Crystals that contain tellurium: calculated mean nearest-neighbour distance and density

For 8 crystals that contain tellurium we collect here the mean nearest-neighbour distance and density, obtained from calculations with PBE in VASP. Only the mean atomic mass is not a calculated quantity here. It is determined by the chemical formula.

\begin{tabular}{lrrrr}
\hline
crystal & structure & mean nearest-neighbour distance (Å) & density (g/cm³) & mean atomic mass (u) \\
\hline
Pd4Te5S3 & R3 & 2.5714 & 7.2 & 96.66 \\
AgSbTe2 & P4/mmm & 3.0559 & 7.0 & 121.21 \\
TiSn3TeS7 & R3m & 2.5531 & 4.2 & 63.00 \\
ZnCd2TeSeS & Pmn2\_1 & 2.5721 & 5.2 & 88.14 \\
MgZnCd2Te4 & Amm2 & 2.7610 & 5.0 & 103.11 \\
Ag2P2Te5S & C2 & 2.5038 & 5.4 & 94.77 \\
TiSbTe2Se2 & Pm & 2.6806 & 5.3 & 97.13 \\
WTeO6 & R-3 & 1.9191 & 6.6 & 50.93 \\
\hline
\end{tabular}

The mean nearest-neighbour distance spans a range from 1.9191 Å for WTeO6 to 3.0559 Å for AgSbTe2. Crystals with a higher mean atomic mass mostly show a larger mean nearest-neighbour distance too, even if a few do not follow this pattern. The tendency breaks down for Pd4Te5S3 and ZnCd2TeSeS: Pd4Te5S3 has the higher mean atomic mass of the two (96.66 u against 88.14 u), yet its mean nearest-neighbour distance (2.5714 Å) is smaller than that of ZnCd2TeSeS (2.5721 Å).